**Notes on crystals that contain gallium: formation energy, density and mean nearest-neighbour distance**

Below you find the formation energy, density and mean nearest-neighbour distance for 10 crystals that contain gallium. The numbers are calculated values. We used PET-OMAD-S in UPET. The mean atomic mass is not a calculated result. It follows from the formula.

\begin{tabular}{lrrrrr}
\hline
crystal & structure & mean atomic mass (u) & formation energy (eV/atom) & density (g/cm³) & mean nearest-neighbour distance (Å) \\
\hline
Ga2In2AsN3 & Fmm2 & 60.75 & -0.100 & 6.384 & 2.09 \\
Ga2In4Sb5N & P3m1 & 101.79 & 0.073 & 5.803 & 2.56 \\
GaIn3SbAs3 & Pmm2 & 95.09 & -0.163 & 5.579 & 2.61 \\
AlGa3As3N & Pm & 59.37 & -0.285 & 5.097 & 2.19 \\
AlGa3Sb2As2 & Cmm2 & 78.69 & -0.205 & 5.096 & 2.52 \\
Ga3InSbP3 & Pmm2 & 67.33 & -0.245 & 4.814 & 2.42 \\
Al3Ga2Sb5 & R3m & 82.92 & -0.120 & 4.766 & 2.65 \\
ScGaSb2 & P3m1 & 89.55 & -0.201 & 4.730 & 2.69 \\
AlGaAsN & P-6m2 & 46.41 & 0.227 & 4.623 & 2.30 \\
Al3Ga3InP7 & Cm & 44.41 & -0.436 & 3.521 & 2.37 \\
\hline
\end{tabular}

The largest mean nearest-neighbour distance belongs to ScGaSb2 (2.69 Å). The smallest mean nearest-neighbour distance belongs to Ga2In2AsN3 (2.09 Å). In most cases a larger mean nearest-neighbour distance goes with a higher mean atomic mass. Take Al3Ga3InP7 and Ga2In2AsN3. The mean nearest-neighbour distance of Al3Ga3InP7 is larger, 2.37 Å against 2.09 Å. But its mean atomic mass is lower, 44.41 u against 60.75 u. Compare Al3Ga2Sb5 with Ga2In4Sb5N as well. For Al3Ga2Sb5, the mean nearest-neighbour distance is larger: 2.65 Å against 2.56 Å. The mean atomic mass of Al3Ga2Sb5 is lower all the same, with 82.92 u against 101.79 u.

One caution: whether all of these crystals can actually be made is not something these calculations show. Some exist only on paper.